# Computed density and volume per atom: crystals of three elements

Using SevenNet 0.13.0 with SevenNet-0, we computed density and volume per atom for 10 crystals of three elements. The values follow. Only the mean atomic mass is not a calculated quantity, as it is set by the formula.

```
crystal	structure	mean atomic mass (u)	density (g/cm³)	volume per atom (Å³)
MgZn2O3	I4/mmm	33.8	5.6	10.01
ScAlN2	P3m1	25.0	3.3	12.53
GdScO3	Pnma	50.0	6.5	12.80
WTeO6	R32	50.9	6.6	12.82
Mn2AsP	Pmc2_1	53.9	6.9	13.02
Hf3Ge3N8	R3	61.8	7.5	13.68
CoNiSn	P3m1	78.8	9.4	13.85
CaCdF4	R-3m	38.1	4.6	13.88
FePt2Ir	Heusler	159.6	18.1	14.63
Ba3PbO4	Amm2	85.4	6.6	21.55
```

Where the mean atomic mass is higher, the density is usually higher too. Compared with Hf3Ge3N8, Ba3PbO4 has a higher mean atomic mass (85.4 u, 61.8 u) and still a lower density (6.6 g/cm³, 7.5 g/cm³). A larger volume per atom, 21.55 Å³ against 13.68 Å³, makes Ba3PbO4 less dense than Hf3Ge3N8, even though its atoms are heavier.